## Calculated minimum direct gaps for a set of crystals that contain tantalum

For 7 crystals that contain tantalum, the minimum direct gaps were computed with PBE0@PBE in GPAW 26.7.0. The table shows them. Structure relaxation was done earlier, with PBEsol. The mean atomic mass in the table is not a calculated result. It follows from the formula.

| crystal | structure | minimum direct gap (eV) | mean atomic mass (u) |
|---|---|---|---|
| K2TaNbO6 | Amm2 | 4.7 | 44.80 |
| YTaO4 | C2/c | 6.7 | 55.64 |
| Li2TaNbO6 | Pmm2 | 4.6 | 38.37 |
| Na2TaNbO6 | Pm | 4.9 | 41.58 |
| LaTaO4 | P-4m2 | 5.1 | 63.98 |
| Li2TaNbO6 | R3 | 6.2 | 38.37 |
| Cs2TaNbO6 | Fm-3m | 3.9 | 63.57 |

The minimum direct gap is largest for YTaO4 (6.7 eV) and smallest for Cs2TaNbO6 (3.9 eV). For this set, the minimum direct gap and the mean atomic mass appear unrelated.